Calculated density of states near the Fermi level, net spin moment per atom and surface energy of films with (0001) faces that contain iron

Calculations with PBEsol in GPAW gave the density of states near the Fermi level, net spin moment per atom and surface energy of the 6 films with (0001) faces that contain iron in this table.

| crystal | crystal structure | film | DOS within 0.2 eV of the Fermi level (states/eV per atom) | net moment per atom (μB) | surface energy (J/m²) |
|---|---|---|---|---|---|
| FeCo2(0001) | P-3m1 | 12.1 Å | 1.310 | 1.9 | 2.62 |
| Fe3Ni2(0001) | R-3m | 12.1 Å | 1.258 | 1.9 | 2.60 |
| GaFe3(0001) | P6_3/mmc | 6.2 Å | 1.073 | 1.7 | 2.18 |
| Fe3Sn(0001) | P6_3/mmc | 8.5 Å | 0.744 | 1.7 | 1.69 |
| Fe3Ge(0001) | P6_3/mmc | 6.2 Å | 0.855 | 1.7 | 1.90 |
| MnFe2(0001) | P-3m1 | 4.8 Å | 1.025 | 1.5 | 2.91 |

Where the density of states near the Fermi level is higher, the surface energy tends to be higher as well. Fe3Ni2(0001) and MnFe2(0001) go against it. Although the density of states near the Fermi level of Fe3Ni2(0001) (1.258 states/eV per atom) is higher than that of MnFe2(0001) (1.025 states/eV per atom), its surface energy (2.60 J/m²) is lower than the 2.91 J/m² of MnFe2(0001). The surface energy ranges from 1.69 J/m² for Fe3Sn(0001) to 2.91 J/m² for MnFe2(0001).